**Calculation of elastic constant C33 and shear modulus for crystals of four elements**

Listed below are the elastic constant C33 and shear modulus of 12 crystals of four elements. All values were calculated at the PBEsol level, with the unnamed plane-wave code used throughout.

| crystal | structure | C33 (GPa) | shear modulus (GPa) |
|---|---|---|---|
| Al3GaIn2P6 | P3m1 | 162.1 | 40.07 |
| InCuAuSb | P3m1 | 172.1 | 33.24 |
| NbAlCO | P3m1 | 213.8 | 61.69 |
| Hf2SiSnO8 | I-4m2 | 439.5 | 68.28 |
| CuPtIrRu | P4mm | 366.7 | 148.46 |
| In2CuPSe2 | I-4m2 | 83.6 | 25.29 |
| Hf2SiGeSe2 | P-4m2 | 177.6 | 82.32 |
| Li2HgSiTe4 | I-42m | 35.2 | 10.02 |
| Ba8Bi4H2O | I4/mmm | 66.4 | 20.43 |
| ScZnInO4 | R3m | 225.4 | 53.63 |
| Ga3AsPN | P3m1 | 197.0 | 44.33 |
| TiNb2CN2 | P-6m2 | 786.4 | 167.91 |

The shear modulus ranges from 10.02 GPa for Li2HgSiTe4 to 167.91 GPa for TiNb2CN2. Crystals with a higher elastic constant C33 tend to have a higher shear modulus as well. Not every pair fits. For ScZnInO4 the elastic constant C33 is 225.4 GPa and the shear modulus is 53.63 GPa. For Hf2SiGeSe2 they are 177.6 GPa and 82.32 GPa. The shear modulus of ScZnInO4 is lower, although its elastic constant C33 is higher.